# Calculated density of states near the Fermi level, density and lattice parameter a for crystals of space group P-4m2 that contain copper

For 7 crystals of space group P-4m2 that contain copper, the density of states near the Fermi level, density and lattice parameter a were calculated with PBE using SIESTA, and the results are given below.

| crystal | DOS within 0.2 eV of the Fermi level (states/eV per atom) | density (g/cm³) | a (Å) |
|---|---|---|---|
| CdCuO2 | 0.26 | 7.08 | 3.85 |
| Cu2NF | 0.33 | 5.50 | 2.93 |
| RbMnCuN2 | 0.38 | 4.62 | 3.62 |
| Li2CuS2 | 0.59 | 2.71 | 3.83 |
| RbTaCuN2 | 0.63 | 6.43 | 3.76 |
| Al2Ni2CuRu | 0.90 | 6.10 | 4.16 |
| Co3Ni3Cu2 | 1.37 | 8.94 | 3.55 |

No clear connection between the lattice parameter a and the density of states near the Fermi level can be seen in this table. The 3 crystals that contain nitrogen have a mean lattice parameter a of 3.44 Å, while the others have one of 3.85 Å. The lattice parameter a of Al2Ni2CuRu, 4.16 Å, is the largest value in the table, and that of Cu2NF, 2.93 Å, is the smallest.